Values of distance to the site's neighbours and change in volume per atom across cadmium-doped crystals

We ran PBE calculations in VASP on 8 cadmium-doped crystals and collected their distance to the site's neighbours and change in volume per atom in the table below.

| crystal | crystal structure | defect | mean distance to neighbours (Å) | change in volume (%) |
|---|---|---|---|---|
| MgAg | P4/mmm | Cd-doped, +1.5% biaxial strain in the (001) plane, cell of 32 atoms | 3.125 | 0.5 |
| Tl2PdCl4 | P4/mmm | Cd-doped, cell of 28 atoms | 2.974 | -2.7 |
| Na2Se | antifluorite | Cd-doped, cell of 48 atoms | 2.969 | 0.5 |
| InCu4Au3Sn4 | P4mm | Cd-doped, cell of 24 atoms | 2.944 | 1.4 |
| GaAlSb2 | R3m | Cd-doped, cell of 28 atoms | 2.806 | 1.0 |
| AlAgS2 | I-42d | Cd-doped, cell of 32 atoms | 2.527 | 1.9 |
| ScGaCu2O4 | P-3m1 | Cd-doped, cell of 32 atoms | 2.260 | 1.6 |
| Al2O3 | R-3c | Cd-doped, cell of 40 atoms | 2.191 | 3.5 |

- The largest distance to the site's neighbours belongs to Cd-doped MgAg, with 3.125 Å, and the smallest distance to the site's neighbours to Cd-doped Al2O3, with 2.191 Å.
- There is a rough trend in the table: a larger change in volume per atom mostly comes with a smaller distance to the site's neighbours.
- An exception to watch for is Cd-doped MgAg. Its change in volume per atom of 0.5 % is above the -2.7 % of Cd-doped Tl2PdCl4, and still its distance to the site's neighbours (3.125 Å) is larger than that of Cd-doped Tl2PdCl4 (2.974 Å).
- Split the table in two: the 3 crystals that contain aluminium average 2.508 Å in distance to the site's neighbours, and the rest average 2.854 Å.